The effective electron mass and minimum direct gap shown below were not measured but calculated, with revPBE in GPAW, for 10 crystals of four elements. The structures used here were not relaxed with the same method but had been relaxed beforehand with PBE. The values of mean atomic mass are not outcomes of the calculations but follow from the formula of each crystal.

| crystal | electron mass (mₑ) | minimum direct gap (eV) | mean atomic mass (u) |
|---|---|---|---|
| Mg3Zn2CdTe6 (P3m1) | 0.1 | 1.18 | 90.14 |
| Mg3Zn2CdSe6 (P3m1) | 0.1 | 1.34 | 65.83 |
| Al4SbAs2P (P-42m) | 0.2 | 0.68 | 51.31 |
| K2NaGaP2 (Ibam) | 0.2 | 1.49 | 38.81 |
| Mg2Zn2SeS3 (P3m1) | 0.2 | 1.84 | 44.32 |
| Zn2Be2SeS3 (P3m1) | 0.2 | 2.12 | 40.49 |
| TiSnPb2O6 (Fm-3m) | 0.3 | 2.56 | 67.70 |
| NaLiSO (P3m1) | 0.6 | 0.44 | 19.50 |
| RbLiSO (P3m1) | 1.0 | 1.05 | 35.12 |
| Mg2WGeO6 (R3) | 4.3 | 2.01 | 40.11 |

As a rule of thumb for this table, a larger effective electron mass mostly comes with a lower mean atomic mass, even if not every pair of crystals follows it. An exception can be found in TiSnPb2O6 and K2NaGaP2. With 0.3 mₑ, TiSnPb2O6 has a larger effective electron mass than K2NaGaP2 with 0.2 mₑ, yet its mean atomic mass (67.70 u) is higher than the mean atomic mass of K2NaGaP2 (38.81 u).

We see the same kind of exception when we compare Mg2WGeO6 with NaLiSO. The effective electron mass of Mg2WGeO6 is larger, 4.3 mₑ rather than 0.6 mₑ, but its mean atomic mass is higher, with 40.11 u for Mg2WGeO6 and 19.50 u for NaLiSO. Among the crystals listed, 4 contain oxygen. Their effective electron mass averages 1.6 mₑ, compared with 0.2 mₑ for the others. These results do not tell us whether all of the crystals can really be made. Some of them have so far appeared only in calculations.